Table of volume per atom and formation energy for crystals of space group Fd-3m

For 11 crystals of space group Fd-3m we computed the volume per atom and formation energy with r2SCAN in VASP 6.6.1, and the results are collected in the table. The mean atomic mass is not a calculated property here. It is taken straight from the composition given by the formula.

<table>
<tr><th>crystal</th><th>volume per atom (Å³)</th><th>mean atomic mass (u)</th><th>formation energy (eV/atom)</th></tr>
<tr><td>NbVC2</td><td>10.12</td><td>42</td><td>-0.6042</td></tr>
<tr><td>AlH3</td><td>11.32</td><td>8</td><td>-0.0626</td></tr>
<tr><td>ZrNbN2</td><td>11.36</td><td>53</td><td>-1.5863</td></tr>
<tr><td>In2Os2O7</td><td>11.59</td><td>66</td><td>-1.3551</td></tr>
<tr><td>Y2Ti2O7</td><td>11.72</td><td>35</td><td>-3.7046</td></tr>
<tr><td>Ni3S4</td><td>14.78</td><td>43</td><td>-0.4899</td></tr>
<tr><td>PdPt</td><td>15.11</td><td>151</td><td>-0.0347</td></tr>
<tr><td>AuO2</td><td>16.25</td><td>76</td><td>0.3068</td></tr>
<tr><td>LiCd</td><td>18.53</td><td>60</td><td>-0.2759</td></tr>
<tr><td>LiIn</td><td>19.72</td><td>61</td><td>-0.3733</td></tr>
<tr><td>SnSe2</td><td>27.25</td><td>92</td><td>-0.4183</td></tr>
</table>

- Sorted from the largest volume per atom to the smallest volume per atom, the list starts with SnSe2 at 27.25 Å³ and ends with NbVC2 at 10.12 Å³.
- Crystals with a higher mean atomic mass tend to have a larger volume per atom as well, though this is not a strict rule.
- The tendency does not hold for PdPt and LiIn. The mean atomic mass of PdPt is higher, 151 u compared with 61 u, but its volume per atom, 15.11 Å³, is smaller than that of LiIn, 19.72 Å³.
- ZrNbN2 and Y2Ti2O7 do not follow the tendency either. With 53 u for ZrNbN2 and 35 u for Y2Ti2O7, the mean atomic mass is higher for ZrNbN2, while the volume per atom is smaller for ZrNbN2, at 11.36 Å³ against 11.72 Å³.